## Calculated band gap and density of crystals that contain nitrogen

Listed: band gap and density of 9 crystals that contain nitrogen, computed with SCAN in VASP 6.6.1.

| crystal | structure | band gap (eV) | density (g/cm³) |
|---|---|---|---|
| AlSbAsN | P3m1 | 0.00 | 4.855 |
| Ti3VN4 | Pm-3m | 0.00 | 5.512 |
| TaN | P-62m | 0.00 | 14.357 |
| Sb2AsN | P-4m2 | 0.00 | 5.670 |
| Hf2TiRuN4 | Pmmm | 0.00 | 10.992 |
| HfTiNbN3 | P3m1 | 0.00 | 9.407 |
| YScN2 | R-3m | 0.40 | 5.173 |
| CaCN2 | R-3m | 3.89 | 2.315 |
| AlB3N4 | P-4m2 | 3.90 | 3.476 |

- At 14.357 g/cm³, the density of TaN is the highest in the table. The lowest is that of CaCN2, at 2.315 g/cm³.
- A tendency is seen: as the density rises, the band gap mostly falls.
- The trend is not followed by YScN2 and AlSbAsN. The density of YScN2 is higher (5.173 g/cm³, against 4.855 g/cm³ for AlSbAsN), while the band gap of YScN2, at 0.40 eV, is larger than the 0.00 eV of AlSbAsN.